## Results for crystals of space group R3 that contain germanium: lattice parameter c, formation energy and band gap

SIESTA 5.4.2 calculations at the vdW-DF-C09 level provide the lattice parameter c, formation energy and band gap listed here for 6 crystals of space group R3 that contain germanium.

| crystal | c (Å) | formation energy (eV/atom) | band gap (eV) |
|---|---|---|---|
| Ir4Si3Ge | 8.3619 | −0.484 | 0.00 |
| Ni4Si3Ge | 7.9653 | −0.374 | 0.00 |
| Ti4Si3Ge | 9.0233 | −0.560 | 0.00 |
| Ru4Si3Ge | 8.3055 | −0.522 | 0.18 |
| Ge3Sn3N8 | 6.2750 | −0.012 | 0.81 |
| Hf3Ge3N8 | 6.4037 | −0.955 | 1.07 |

The largest lattice parameter c in the table belongs to Ti4Si3Ge (9.0233 Å), the smallest to Ge3Sn3N8 (6.2750 Å). In most cases, the crystals whose band gap is larger have a smaller lattice parameter c. One exception is Ru4Si3Ge: its band gap is larger than that of Ni4Si3Ge (0.18 eV against 0.00 eV), yet its lattice parameter c is larger (8.3055 Å against 7.9653 Å).